**Films that contain indium: electron affinity, ionisation energy and band gap**

The table lists the electron affinity, ionisation energy and band gap of 7 films that contain indium, calculated with PBE in PySCF 2.15.1. A prior LDA relaxation fixes the structures used here.

| crystal | crystal structure | film | electron affinity (eV) | ionisation energy (eV) | band gap (eV) |
|---|---|---|---|---|---|
| AgInTe2(110) | I-42d | 9.0 Å | 3.9 | 5.0 | 1.13 |
| In5Sb3As2(110) | – | 11 Å, As at the surface | 4.0 | 4.5 | 0.54 |
| InSb(11-20) | wurtzite | 4.5 Å | 3.6 | 4.9 | 1.34 |
| InAs(110) | zinc blende | 4.3 Å | 3.4 | 4.9 | 1.54 |
| AlIn2Sb3(11-20) | P3m1 | 9.0 Å | 3.9 | 4.6 | 0.74 |
| In5Sb3P2(110) | – | 11 Å, P at the surface | 4.3 | 4.7 | 0.39 |
| In5Bi2Sb3(110) | – | 11 Å, Bi at the surface | 3.6 | 4.1 | 0.52 |

InAs(110) tops the table in band gap with 1.54 eV. In5Sb3P2(110) sits at the bottom with 0.39 eV. A larger band gap usually goes with a smaller electron affinity in this set. Compare AgInTe2(110) and In5Bi2Sb3(110). The band gap of AgInTe2(110) is larger, 1.13 eV against 0.52 eV, yet its electron affinity of 3.9 eV is larger than the 3.6 eV of In5Bi2Sb3(110).